Calculated defect formation energy and density of states near the Fermi level of point defects in crystals that contain germanium

This table holds calculated defect formation energy and density of states near the Fermi level for 14 point defects in crystals that contain germanium. The method was PBE, and the program was VASP 6.6.1.

| crystal | crystal structure | defect | defect formation energy (eV) | DOS within 0.4 eV of the Fermi level (states/eV per atom) |
|---|---|---|---|---|
| V6SiGe | Pm-3 | Si vacancy, cell of 31 atoms | 5.00 | 1.254 |
| Ge5C | C2/m | Ge vacancy (site 2 of 5), cell of 23 atoms | 2.25 | 0.231 |
| TiCoGe | P-62m | B interstitial, cell of 28 atoms | 1.55 | 0.809 |
| WSiGe | Fmm2 | Ge vacancy (next to 2 Ge, 3 Si and 5 W), cell of 26 atoms | 1.49 | 0.354 |
| LiGeB4 | Pmmm | B vacancy (site 1 of 2), cell of 23 atoms | 1.15 | 0.203 |
| W2MoSi5Ge | Cm | Ge-on-Si antisite (next to 3 Mo, 5 Si and 2 W), cell of 27 atoms | 0.66 | 0.161 |
| Pt4Si3Ge3 | P-6m2 | Ge vacancy (7-fold site), cell of 29 atoms | 0.65 | 0.335 |
| AlGeAsSe | P4/mmm | As-on-Se antisite, cell of 32 atoms | 0.62 | 0.249 |
| Ge3C | R3m | Ge-on-C antisite, cell of 28 atoms | 0.29 | 0.146 |
| Si2Ge5Sn | R3m | Si-on-Ge antisite (site 4 of 5), cell of 32 atoms | 0.07 | 0.079 |
| Ge7Sn | Amm2 | Sn-on-Ge antisite (site 5 of 5), cell of 32 atoms | 0.02 | 0.074 |
| SnGeSiC | P3m1 | Si-on-Ge antisite, cell of 36 atoms | −0.07 | 0.085 |
| SiGeSn2 | R3m | Si-on-Sn antisite (next to 1 Si and 3 Sn), cell of 28 atoms | −0.13 | 0.199 |
| Si2GeC | P3m1 | Si-on-C antisite (site 1 of 3), cell of 36 atoms | −0.60 | 0.174 |

In most cases, where the defect formation energy is higher, the density of states near the Fermi level is higher. Compare the Si-on-Ge antisite in Si2Ge5Sn and the Si-on-C antisite in Si2GeC. The Si-on-Ge antisite in Si2Ge5Sn has the higher defect formation energy, 0.07 eV against −0.60 eV. Its density of states near the Fermi level, 0.079 states/eV per atom, is still lower than the 0.174 states/eV per atom of the Si-on-C antisite in Si2GeC. The same break in the trend appears for the Ge-on-C antisite in Ge3C and the Si-on-Sn antisite in SiGeSn2. The defect formation energy of the Ge-on-C antisite in Ge3C (0.29 eV) is higher than that of the Si-on-Sn antisite in SiGeSn2 (−0.13 eV). Even so, the density of states near the Fermi level of the Ge-on-C antisite in Ge3C (0.146 states/eV per atom) is lower than that of the Si-on-Sn antisite in SiGeSn2 (0.199 states/eV per atom). The density of states near the Fermi level is highest for the Si vacancy in V6SiGe and lowest for the Sn-on-Ge antisite in Ge7Sn. The two values are 1.254 states/eV per atom and 0.074 states/eV per atom. Each defect is neutral. Its energy counts atoms as exchanged with the pure elements.